## Films with (010) faces: electron affinity and band gap

Listed here are 8 films with (010) faces together with their electron affinity and band gap. The values were computed with LDA in CP2K. Structural relaxation had been carried out earlier with PBE, not with the method of these calculations.

```
crystal            crystal structure    film  electron affinity (eV)  band gap (eV)
SiO2(010)                     Pna2_1  14.2 Å                     4.1          4.305
Na2S(010)                       Pnma  10.8 Å                     2.7          1.555
AlGaIn3As3N2(010)                 Cm   7.8 Å                     4.5          0.662
Sc2AlN3(010)                    Immm   4.5 Å                     3.1          1.005
GeSnN2(010)                     Ima2  11.7 Å                     4.1          0.708
MgZnO2(010)                     C2/m   6.1 Å                     4.4          0.876
LaBO3(010)                    P2_1/m   5.1 Å                     3.2          3.567
AlIn2Cu3O6(010)                 C2/m   9.6 Å                     4.4          0.230
```

In general, the electron affinity is smaller where the band gap is larger. Compared with Sc2AlN3(010), SiO2(010) has a larger band gap, 4.305 eV against 1.005 eV. Its electron affinity, however, is larger: 4.1 eV against 3.1 eV. A mean band gap of 0.632 eV is found for the 3 crystals that contain aluminium, and one of 2.202 eV for the others. Among these crystals the band gap is largest for SiO2(010) (4.305 eV) and smallest for AlIn2Cu3O6(010) (0.230 eV).